### Values of quasiparticle mass enhancement, maximum instantaneous d-shell moment and Sommerfeld coefficient for crystals that contain titanium

This table lists the quasiparticle mass enhancement, maximum instantaneous d-shell moment and Sommerfeld coefficient of 14 crystals that contain titanium, calculated with PBEsol+DMFT in w2dynamics. Before these calculations, all structures had been relaxed with PBEsol. The calculations assume a paramagnet at 600 K.

```
crystal     structure  mass enhancement  max. instantaneous moment of a d shell (μB)  Sommerfeld coefficient γ (mJ/(K²·mol of atoms))
TiVO4         P-42_1m              2.58                                        1.555                                             7.55
TiVO4          Pmn2_1              2.32                                        1.582                                             5.26
TiFe3      Cu3Au type              2.21                                        1.955                                            12.47
TiCo3      Cu3Au type              1.63                                        1.617                                             5.66
TiCoGe          P-62m              1.38                                        1.614                                             2.81
Ti3NiS6           R-3              1.35                                        1.508                                             1.03
TiPd           P2_1/m              1.26                                        1.674                                             3.05
TiIn3C3      P6_3/mmc              1.18                                        1.539                                             1.62
TiGe            P2_13              1.17                                        1.642                                             2.81
TiVSi4           F222              1.15                                        1.836                                             0.95
HfTi3CN3        Pm-3m              1.14                                        1.455                                             0.94
ZrTi          WC type              1.10                                        1.658                                             2.79
TiGa12           Im-3              1.07                                        1.665                                             1.30
TiAl5AgW2        Fmm2              1.06                                        1.646                                             1.80
```

Sorting by Sommerfeld coefficient doesn't bring the maximum instantaneous d-shell moment into any clear order here. With a Sommerfeld coefficient of 0.95 mJ/(K²·mol of atoms) for TiVSi4 and 0.94 mJ/(K²·mol of atoms) for HfTi3CN3, the two are almost level, yet their values of maximum instantaneous d-shell moment differ clearly, at 1.836 μB and 1.455 μB.